Calculated effective electron mass and effective hole mass of crystals that contain tin

The table below lists the effective electron mass and effective hole mass of 8 crystals that contain tin, which I calculated with PBE+D3(BJ) in the unnamed code. The mean atomic mass follows from the formula alone and is not a result of the calculations.

| crystal | electron mass (mₑ) | hole mass (mₑ) | mean atomic mass (u) |
|---|---|---|---|
| ZnSnO2 (Imma) | 0.2 | 0.94 | 54 |
| ZrHf2SnO8 (I-42m) | 0.9 | 1.55 | 58 |
| ZnSn3O4 (P-1) | 0.5 | 1.01 | 61 |
| CdSnO2 (P2_1/m) | 0.4 | 0.91 | 66 |
| Sn5Se3S7 (P3m1) | 0.4 | 0.57 | 70 |
| MgSnO2 (P2_1/m) | 0.6 | 1.12 | 44 |
| Sn4Se7S (Pm) | 0.3 | 0.66 | 88 |
| Sn3Se5S (Cm) | 0.3 | 0.61 | 87 |

In general, the effective hole mass is larger where the effective electron mass is larger, though not in every case. For Sn5Se3S7 and ZnSnO2, the trend is reversed: Sn5Se3S7 has the larger effective electron mass of the two (0.4 mₑ and 0.2 mₑ), but the effective hole mass of Sn5Se3S7 (0.57 mₑ) is smaller than that of ZnSnO2 (0.94 mₑ).